### Films with (001) faces: work function and density of states near the Fermi level

For 8 films with (001) faces, the work function and density of states near the Fermi level were calculated with LDA using CP2K, and the results are given below. Structures used here come from an earlier relaxation with r2SCAN.

```
crystal       crystal structure    film  work function (eV)  DOS within 0.2 eV of the Fermi level (states/eV per atom)
MgZn2(001)                 C2/c   9.6 Å               3.924                                                      0.272
CaBi2(001)                 Cmcm   6.8 Å               4.195                                                      1.004
CrMoSi2(001)               P2_1   9.4 Å               4.396                                                      0.742
Ni2SiGe(001)             P2_1/m  11.3 Å               4.437                                                      0.429
ScAs(001)             rock salt  16.2 Å               4.595                                                      0.127
TiSi2(001)                 Cmcm   7.1 Å               4.639                                                      0.458
CuAgSn(001)              I4/mmm  18.9 Å               4.720                                                      0.321
CuAsS(001)                 Pnma  10.7 Å               4.922                                                      0.427
```

The highest density of states near the Fermi level in the table belongs to CaBi2(001), at 1.004 states/eV per atom, and the lowest to ScAs(001), at 0.127 states/eV per atom. Here the work function shows no consistent relation to the density of states near the Fermi level.